The table lists volume per atom, density of states near the Fermi level and formation energy for 10 crystals that contain antimony, calculated with PBE+D3(BJ) in VASP 6.6.1. The mean atomic mass column comes from the formula alone.

```
crystal	structure	volume per atom (Å³)	mean atomic mass (u)	DOS within 0.2 eV of the Fermi level (states/eV per atom)	formation energy (eV/atom)
AlSb	R-3m	22.5	74	0.430	0.1874
Sb2Te	P4/nmm	27.8	124	0.510	0.1337
Sb2Se	P4/nmm	25.4	107	0.443	0.0700
Sb2Te3	C2/c	29.8	125	0.374	-0.0213
Sb4As3I3	Cm	30.3	109	0.147	-0.1399
InSb3Te6	Cm	31.2	125	0.100	-0.1558
GaSbTe2Se	C2/m	27.2	105	0.345	-0.1878
In3SbTe6	R3m	30.4	123	0.281	-0.2160
LiAg2Sb	Heusler	18.2	86	0.117	-0.2311
TaSbSe4	Cm	24.2	103	0.338	-0.3822
```

In most cases a crystal with a higher density of states near the Fermi level also has a higher formation energy. The trend does not hold for TaSbSe4 and InSb3Te6. TaSbSe4 has the higher density of states near the Fermi level, 0.338 states/eV per atom against 0.100 states/eV per atom, but its formation energy is lower, -0.3822 eV/atom against -0.1558 eV/atom. Of all entries, Sb2Te has the highest density of states near the Fermi level and InSb3Te6 the lowest density of states near the Fermi level, at 0.510 states/eV per atom and 0.100 states/eV per atom.